This page collects calculated maximum zone-centre phonon frequency without LO shift and band gap for 6 crystals that contain selenium. The calculations used LDA as implemented in SIESTA.

| crystal | max. phonon at Γ, no LO shift (cm⁻¹) | band gap (eV) |
|---|---|---|
| HfTaSe4 (P2/m) | 245 | 0.00 |
| WTeSe (P-3m1) | 284 | 0.41 |
| CdGeSe (P3m1) | 177 | 0.00 |
| InSe (P6_3/mmc) | 236 | 0.21 |
| Cu2SeI2 (Pmmm) | 243 | 0.00 |
| MgAl2Se4 (R-3m) | 477 | 1.07 |

There is a general tendency for the band gap to be larger in crystals where the maximum zone-centre phonon frequency without LO shift is higher. The tendency does not hold for HfTaSe4 and InSe. With a maximum zone-centre phonon frequency without LO shift of 245 cm⁻¹ against 236 cm⁻¹, HfTaSe4 still has a band gap of 0.00 eV, which is smaller than the 0.21 eV of InSe.